Calculated net spin moments per atom of crystals that contain titanium

I calculated the net spin moments per atom of 14 crystals that contain titanium with rSCAN, using VASP 6.6.1, and collect the results in the table below. Before these calculations, I had relaxed all structures with PBE. The mean atomic mass is given for reference and comes from the chemical formula, not from any calculation.

```
crystal	structure	net moment per atom (μB)	mean atomic mass (u)
Ti3VO8	P-4m2	0.083	26.9
TiCoO3	R-3	0.600	31.0
YTiO3	P6_3/mmc	0.105	37.0
Hf4TiCrN6	Cmmm	0.278	74.8
LiTiPbH6	F-43m	0.082	29.8
HfTi2VO8	Cmm2	0.083	37.8
LaTiO3	P3m1	0.200	47.0
HfTi2VSe8	P2	0.086	79.7
Hf2TiVO8	P2/m	0.083	48.6
ZrHfTiVO8	Cmm2	0.083	41.4
TiFeO3	R-3	0.800	30.3
Hf3Ti2Ta3	Pmmm	0.302	146.8
Ti2VMoO8	Cmm2	0.250	30.9
Ti2FeCoO6	R3	0.700	30.7
```

- At 0.800 μB, the net spin moment per atom of TiFeO3 is the largest in the table. The smallest net spin moment per atom, 0.082 μB, belongs to LiTiPbH6.
- I see no systematic connection between the mean atomic mass and the net spin moment per atom in these data.
- I find a mean net spin moment per atom of 0.111 μB for the 6 crystals that contain vanadium, and of 0.383 μB for the rest.